# Crystals of space group I-4 that contain sulfur: mean nearest-neighbour distance and density

Below are 14 crystals of space group I-4 that contain sulfur. Their mean nearest-neighbour distance and density were calculated using r2SCAN as implemented in VASP. The mean atomic mass column is derived from the formula and is not a result of the runs.

```
crystal     mean nearest-neighbour distance (Å)  density (g/cm³)  mean atomic mass (u)
MgHg4S5                                    2.51              6.5                  98.7
ZnAu2SnS4                                  2.39              6.5                  88.3
HfCuAgHgS4                                 2.38              6.2                  84.8
CuAgHgGeS4                                 2.33              5.6                  71.6
Ga2AgAuS4                                  2.35              5.6                  71.6
HfSnS4                                     2.40              4.0                  70.9
Cu2HgGeS4                                  2.31              5.5                  66.1
CdCu2GeS4                                  2.30              4.6                  55.0
Zn2GaAgS4                                  2.33              4.4                  54.6
InAsS4                                     2.23              3.3                  53.0
Ga4SeC2S                                   2.11              5.2                  51.7
GaAsS4                                     2.20              3.1                  45.5
AlAsS4                                     2.19              2.6                  38.4
Na2AlBS4                                   2.19              2.3                  26.5
```

The mean nearest-neighbour distance ranges from 2.11 Å for Ga4SeC2S to 2.51 Å for MgHg4S5. The mean atomic mass generally follows the mean nearest-neighbour distance: where one is larger, the other is usually higher. The tendency does not hold for HfSnS4 against HfCuAgHgS4: the mean nearest-neighbour distance is larger for HfSnS4 (2.40 Å against 2.38 Å), whereas its mean atomic mass is lower (70.9 u against 84.8 u). The mean nearest-neighbour distance increases step by step along AlAsS4 2.19 Å, GaAsS4 2.20 Å, InAsS4 2.23 Å, in which only one element changes down its group. Whether each of these crystals can actually be made is not something these calculations show. Some exist only on paper.